For 13 crystals of space group Cm that contain selenium, the table gives the density of states near the Fermi level and lattice parameter a. These are calculated values, obtained with r2SCAN+D3(BJ) in VASP.

```
crystal,DOS within 0.2 eV of the Fermi level (states/eV per atom),a (Å)
Pt2Se3S,0.072,12.229
Pt3TeSe4S,0.130,12.342
NbMoSe4,0.541,12.807
TaMoSe4,0.504,12.888
NbWSe4,0.447,12.922
HfWSe4,0.452,13.080
ReMoSe4,0.445,13.157
NbSnSe2S2,0.412,13.511
TiSnSe2S2,0.193,13.567
TiPtTe2Se2,0.186,13.723
ReMo2Se3S3,0.526,16.825
GaSbTeSe2,0.102,19.277
ZrPt2Te3Se3,0.165,19.469
```

Of all entries, NbMoSe4 has the highest density of states near the Fermi level (0.541 states/eV per atom) and Pt2Se3S has the lowest density of states near the Fermi level (0.072 states/eV per atom). Knowing the density of states near the Fermi level of a crystal here tells you little about its lattice parameter a, because the two do not track each other in any clear way. A mean density of states near the Fermi level of 0.138 states/eV per atom is found for the 4 crystals that contain platinum, against 0.402 states/eV per atom for the remaining ones.